Calculated Young's modulus and mean nearest-neighbour distance of crystals of space group P2_1/c

I calculated the Young's modulus and mean nearest-neighbour distance of 11 crystals of space group P2_1/c with rVV10 in the unnamed code and list the results in the table below.

```
crystal	Young's modulus (GPa)	mean nearest-neighbour distance (Å)
ZrSe2	70.45	2.6961
PdSeS	52.75	2.3237
Ge2SeS	40.97	2.5210
ZnPb2H6	23.97	1.8448
PbHCl2	15.19	2.0124
TeH3C4	14.81	1.2519
H2SeC4N	14.44	1.2920
H4C5	14.29	1.1272
C5Br4	12.51	1.6262
TeH4CN2	9.01	1.2014
As2TeH4C	8.36	1.6229
```

A larger mean nearest-neighbour distance mostly goes along with a higher Young's modulus in this set. An exception: C5Br4 has a larger mean nearest-neighbour distance than TeH3C4 (1.6262 Å against 1.2519 Å), yet its Young's modulus of 12.51 GPa is lower than the 14.81 GPa of TeH3C4.